**Calculated band gap, volume per atom and formation energy of crystals of space group R3m**

Listed below are the band gap, volume per atom and formation energy of 14 crystals of space group R3m, as calculated in the unnamed plane-wave code with r2SCAN+rVV10.

<table>
<tr><th>crystal</th><th>band gap (eV)</th><th>volume per atom (Å³)</th><th>formation energy (eV/atom)</th></tr>
<tr><td>Nb4CrCN4</td><td>0.000</td><td>10.483</td><td>-1.033</td></tr>
<tr><td>MgZnO2</td><td>1.951</td><td>11.735</td><td>-2.258</td></tr>
<tr><td>ZrTiPb2O6</td><td>2.962</td><td>13.362</td><td>-2.678</td></tr>
<tr><td>WSe2</td><td>1.159</td><td>20.716</td><td>-0.613</td></tr>
<tr><td>BaCaNCl</td><td>1.930</td><td>22.548</td><td>-1.738</td></tr>
<tr><td>As4Te3S3</td><td>0.323</td><td>24.091</td><td>-0.066</td></tr>
<tr><td>Sc2GeSe4</td><td>0.182</td><td>24.513</td><td>-1.412</td></tr>
<tr><td>WTe2</td><td>1.064</td><td>25.904</td><td>-0.078</td></tr>
<tr><td>SiPbP2</td><td>0.513</td><td>26.100</td><td>0.012</td></tr>
<tr><td>SiPbTeC</td><td>0.397</td><td>26.601</td><td>0.577</td></tr>
<tr><td>SiPbAs2</td><td>0.163</td><td>28.978</td><td>0.051</td></tr>
<tr><td>SnPbAs2</td><td>0.492</td><td>33.489</td><td>-0.002</td></tr>
<tr><td>SiPbBi2</td><td>0.000</td><td>34.175</td><td>0.364</td></tr>
<tr><td>SiPbSb2</td><td>0.000</td><td>35.308</td><td>0.229</td></tr>
</table>

- Of the crystals in the table, SiPbSb2 has the largest volume per atom (35.308 Å³) and Nb4CrCN4 the smallest (10.483 Å³).
- The formation energy and the volume per atom tend to increase together: crystals with a higher formation energy mostly show a larger volume per atom.
- Compared with ZrTiPb2O6, Nb4CrCN4 has the higher formation energy (-1.033 eV/atom against -2.678 eV/atom) and nevertheless the smaller volume per atom (10.483 Å³ against 13.362 Å³), contrary to the tendency.
- Another case of this kind concerns WSe2 and Sc2GeSe4. Of the two, WSe2 has the higher formation energy, -0.613 eV/atom as opposed to -1.412 eV/atom, whereas its volume per atom is smaller: 20.716 Å³ against 24.513 Å³ for Sc2GeSe4.

Some of the crystals considered here exist only on paper, and calculations of this kind cannot reveal which of them can be made.